## Films with (100) faces: computed surface energy and density of states near the Fermi level

The following surface energy and density of states near the Fermi level of 7 films with (100) faces were calculated with GPAW 26.7.0 at the PBE level.

| crystal | crystal structure | film | surface energy (J/m²) | DOS within 0.2 eV of the Fermi level (states/eV per atom) |
|---|---|---|---|---|
| TiW2(100) | C2/m | 7.8 Å | 2.906 | 1.17 |
| SrCoNiAs2(100) | I-4m2 | 8.1 Å | 0.745 | 0.60 |
| RhGe(100) | Pnma | 11.4 Å | 1.881 | 0.57 |
| ZrCuSiAs(100) | P4/nmm | 3.7 Å | 1.386 | 0.56 |
| PdBiSb(100) | P-1 | 8.0 Å | 0.552 | 0.51 |
| NiPtSiGe(100) | P2_1 | 14.6 Å | 0.609 | 0.45 |
| TaNbC2(100) | C2/m | 11.1 Å | 3.154 | 0.36 |

No clear link between surface energy and density of states near the Fermi level appears among these crystals. Among these crystals, the highest density of states near the Fermi level belongs to TiW2(100) and the lowest density of states near the Fermi level to TaNbC2(100).